The table below lists the Debye temperature, mean nearest-neighbour distance and density of 8 crystals that contain platinum, calculated at the MACE-MPA-0 level with MACE 0.3.16.

| crystal | structure | elastic Debye temperature (K) | mean nearest-neighbour distance (Å) | density (g/cm³) |
|---|---|---|---|---|
| PtW3 | Cu3Au type | 290.0 | 2.8121 | 19.7 |
| CrFeNi3Pt3 | P-4m2 | 366.2 | 2.6155 | 13.6 |
| PtIr3Si2Ge2 | Pm | 331.8 | 2.4503 | 13.1 |
| MnNi6Pt | P4/mmm | 430.7 | 2.5326 | 10.6 |
| Co2Pt5RuSi8 | Cm | 377.7 | 2.3563 | 10.3 |
| YPtSn2 | P4/mmm | 205.7 | 3.1362 | 9.7 |
| Li2PtOsO6 | R-3 | 449.7 | 1.9432 | 8.0 |
| Th2Al5Pt | Amm2 | 257.2 | 2.7871 | 7.9 |

The data suggest that the Debye temperature is generally lower for crystals with a larger mean nearest-neighbour distance. This does not hold for every pair. PtW3 has the larger mean nearest-neighbour distance (2.8121 Å against 2.7871 Å for Th2Al5Pt), yet its Debye temperature is higher: 290.0 K against 257.2 K. Li2PtOsO6 shows the highest Debye temperature in the table, at 449.7 K, whilst YPtSn2 shows the lowest, at 205.7 K.